The table below gives the minimum direct gaps of 6 crystals that contain molybdenum, calculated with r2SCAN+rVV10 in VASP. Before these calculations, the structures had been relaxed with PBEsol, which is not the method used for the values here. The mean atomic mass follows from the formula of each crystal and was not calculated.

```
crystal	mean atomic mass (u)	minimum direct gap (eV)
WMoO6 (P2_1)	47	1.58
W2MoO9 (Cmmm)	51	1.34
HfMoO5 (I4mm)	51	1.30
W2MoO9 (P-3m1)	51	0.83
MoSi2 (P6_222)	51	0.70
W3MoO12 (I4mm)	52	0.61
```

The largest minimum direct gap in the table belongs to WMoO6, at 1.58 eV, and the smallest to W3MoO12, at 0.61 eV. Here mean atomic mass and minimum direct gap tend to go in opposite directions: where the mean atomic mass is higher, the minimum direct gap is mostly smaller.